Table of volume per atom, maximum zone-centre phonon frequency without LO shift and minimum optical phonon frequency for crystals of space group P-3m1

For 11 crystals of space group P-3m1, I calculated the volume per atom, maximum zone-centre phonon frequency without LO shift and minimum optical phonon frequency with LDA in VASP. The results are in the table below.

```
crystal   volume per atom (Å³)  max. phonon at Γ, no LO shift (cm⁻¹)  min. optical phonon at Γ (cm⁻¹)
Sc2VN3                     9.8                                 649.9                              178
HfMoN2                    10.5                                 595.5                              161
AlIn2N3                   10.9                                 619.0                              116
GaIn2N3                   11.2                                 574.2                              110
NiRu2                     12.3                                 266.1                              111
Ca2CdO3                   12.8                                 506.4                              114
Y2SO2                     15.6                                 471.4                              145
CoAgSb2                   19.0                                 213.2                               94
Ce2ZrS6                   21.1                                 300.1                               47
HfSeS                     22.0                                 321.3                               24
BaMg2Bi2                  32.5                                 229.0                               52
```

The largest volume per atom belongs to BaMg2Bi2 (32.5 Å³), and the smallest volume per atom to Sc2VN3 (9.8 Å³). The volume per atom and the minimum optical phonon frequency tend to move in opposite directions: crystals with a larger volume per atom mostly show a lower minimum optical phonon frequency. An exception can be seen in Y2SO2, whose volume per atom (15.6 Å³) is larger than that of GaIn2N3 (11.2 Å³), while its minimum optical phonon frequency (145 cm⁻¹) is higher than that of GaIn2N3 (110 cm⁻¹). The mean volume per atom is 10.6 Å³ for the 4 crystals that contain nitrogen, against 19.3 Å³ for the rest.